The table below lists the minimum direct gap and effective electron mass of 20 crystals that contain germanium. I calculated all values with TASK in GPAW. The crystal structures used here had already been relaxed with r2SCAN.

| crystal | minimum direct gap (eV) | electron mass (mₑ) |
|---|---|---|
| Ca2SiGeN4 (I-4) | 5.430 | 1.709 |
| ZrGeO4 (P4/nbm) | 4.859 | 1.218 |
| TiGeSn2O8 (Cmm2) | 3.018 | 1.175 |
| Mg2HfGeO6 (R3) | 6.114 | 0.892 |
| MgGeO2 (R-3m) | 2.623 | 0.530 |
| Sc2GeTe2Se2 (I-4m2) | 1.280 | 0.520 |
| Mg2SiGeN4 (I-4) | 5.049 | 0.453 |
| MgGeN2 (R-3m) | 4.364 | 0.444 |
| MgHfCdGeO6 (R3) | 4.710 | 0.395 |
| HfGeO4 (Cmmm) | 2.982 | 0.389 |
| Mg2GeSnO6 (R3) | 4.331 | 0.364 |
| SiGe3O8 (Cmmm) | 3.937 | 0.339 |
| SiGeSn2O8 (Cmm2) | 3.165 | 0.298 |
| Zn2GeSnO6 (R3) | 2.892 | 0.263 |
| Ge4Sn3Te6Se (Cm) | 0.593 | 0.254 |
| Cd2SiGeN4 (I-4) | 2.584 | 0.239 |
| Ge5SnTeSe5 (P3m1) | 0.982 | 0.228 |
| CsGeCl3 (cubic perovskite) | 1.360 | 0.189 |
| GeSnC2 (Cm) | 2.552 | 0.183 |
| Ga2CdGeAs4 (I-42m) | 0.932 | 0.056 |

As a tendency, the minimum direct gap and the effective electron mass rise together in this table. Compare SiGeSn2O8 with Sc2GeTe2Se2. Although SiGeSn2O8 has the larger minimum direct gap, 3.165 eV against 1.280 eV, its effective electron mass of 0.298 mₑ is smaller than that of Sc2GeTe2Se2, 0.520 mₑ.